### Calculated net spin moments per atom of crystals of space group I4/mmm

For 14 crystals of space group I4/mmm, the table gives the net spin moments per atom, as calculated with vdW-DF-C09 in SIESTA. Structures: relaxed with PBEsol before these calculations. The mean atomic mass follows directly from the formula and was not calculated.

| crystal | mean atomic mass (u) | net moment per atom (μB) |
|---|---|---|
| Ni2Cu2Ir | 87 | 0.223 |
| Ni3Ag4 | 87 | 0.143 |
| Ni2Cu2Rh | 69 | 0.272 |
| Ni2Cu2Ru | 69 | 0.220 |
| Ba2La2MnO6 | 64 | 0.360 |
| BaMn2P2 | 62 | 0.532 |
| Ni3Cu4 | 61 | 0.113 |
| CoNi2Cu2 | 61 | 0.486 |
| MnGaNi2 | 61 | 1.002 |
| MnNi2Cu2 | 60 | 0.749 |
| Co4Ni3 | 59 | 1.183 |
| Fe4Co | 56 | 2.281 |
| Fe4Ni | 56 | 2.162 |
| MnFe4 | 56 | 1.849 |

Crystals with a higher mean atomic mass mostly have a smaller net spin moment per atom. This does not hold for Ni2Cu2Rh and Ni3Cu4. The mean atomic mass of Ni2Cu2Rh, 69 u, exceeds the 61 u of Ni3Cu4, but the net spin moment per atom of Ni2Cu2Rh is larger: 0.272 μB against 0.113 μB.

Fe4Co has the largest net spin moment per atom in the table, 2.281 μB, and Ni3Cu4 the smallest, 0.113 μB. Mean net spin moment per atom: 2.097 μB for the 3 crystals that contain iron, 0.480 μB for the rest.